Crystals that contain palladium and their density, basal-plane Drude plasma energy and volume per atom

This table holds the density, basal-plane Drude plasma energy and volume per atom of 9 crystals that contain palladium. The numbers come from PBE calculations run in VASP 6.6.1.

| crystal | density (g/cm³) | basal-plane Drude plasma energy (eV) | volume per atom (Å³) |
|---|---|---|---|
| In3Pd2 (P-3m1) | 8.9 | 5.8 | 20.7 |
| CuPdSn (I4/mmm) | 9.3 | 6.9 | 17.2 |
| PdMoGe (P4/nmm) | 9.4 | 6.2 | 16.2 |
| PdRh (P4/mmm) | 11.9 | 7.4 | 14.7 |
| NiPdGe (P3m1) | 9.3 | 5.4 | 14.2 |
| CuPd (P4/nmm) | 10.3 | 6.6 | 13.7 |
| CoPd (R-3m) | 10.3 | 6.7 | 13.4 |
| Fe3Pd (P-6m2) | 8.7 | 5.7 | 13.0 |
| Co2NiPd (P-6m2) | 9.6 | 6.4 | 12.2 |

As a rule, a higher basal-plane Drude plasma energy comes with a higher density. There may be exceptions. Compare CuPdSn (basal-plane Drude plasma energy 6.9 eV, density 9.3 g/cm³) with Co2NiPd (basal-plane Drude plasma energy 6.4 eV, density 9.6 g/cm³). CuPdSn has the higher basal-plane Drude plasma energy, yet the lower density. The basal-plane Drude plasma energy is highest for PdRh (7.4 eV) and lowest for NiPdGe (5.4 eV).